Band gaps across a set of crystals of four elements

For 9 crystals of four elements, we calculated the band gaps with r2SCAN0 in VASP 6.6.1, and the results are listed in the table. The structures used here had already been relaxed with another method, PBEsol. The mean atomic mass follows from the formula of each crystal and was not calculated.

```
crystal     structure  band gap (eV)  mean atomic mass (u)
HgPb2Te2S        P3m1          1.954                150.38
ZnCd2Hg2S5       Imm2          2.371                 85.17
LiTa2AuO6          R3          3.851                 66.18
ZnGeSn2O6          R3          2.858                 47.14
HfTiGe2O8         P-1          4.578                 41.63
HfTiGe2O8        C2/m          4.300                 41.63
Al2GaInO6       P-6m2          4.723                 33.45
LiMnPO4       P-42_1m          5.902                 22.41
ScAlB2N4           Pm          4.394                 18.70
```

Of all the crystals listed, LiMnPO4 has the largest band gap (5.902 eV) and HgPb2Te2S the smallest (1.954 eV). As a rule, the crystals with a larger band gap have a lower mean atomic mass, though the rule is not strict. A counterexample is Al2GaInO6, which has a larger band gap than ScAlB2N4 (4.723 eV against 4.394 eV) and still a mean atomic mass that is higher (33.45 u against 18.70 u). If we split the table, the 6 crystals that contain oxygen average 4.369 eV in band gap, and the rest average 2.906 eV.